The following table contains effective hole mass and band gap for 10 crystals of space group R3m that contain oxygen. The values were calculated with VASP 6.6.1 at the PBEsol level.

| crystal | hole mass (mₑ) | band gap (eV) |
|---|---|---|
| HfSnCO | 0.45 | 1.848 |
| Tl3SbO3 | 0.84 | 1.149 |
| KSiAsO | 0.99 | 0.409 |
| ScFeSb2O6 | 1.26 | 0.815 |
| BaSr2Zr2Nb2O12 | 1.33 | 2.173 |
| YGe3H3O6 | 2.28 | 1.965 |
| FePO3 | 2.56 | 0.849 |
| LaN3O6 | 2.74 | 2.161 |
| Mg3Al2O6 | 2.79 | 3.578 |
| SiGeSn2O8 | 2.81 | 2.367 |

Where the effective hole mass is larger, the band gap is, as a rule, larger too. Against this trend, the band gap of ScFeSb2O6 (0.815 eV) is smaller than that of HfSnCO (1.848 eV), even though the effective hole mass of ScFeSb2O6 (1.26 mₑ) is larger than that of HfSnCO (0.45 mₑ). The band gap is 2.161 eV for LaN3O6 and 3.578 eV for Mg3Al2O6, a clear difference, even though the effective hole mass is almost the same (2.74 mₑ and 2.79 mₑ).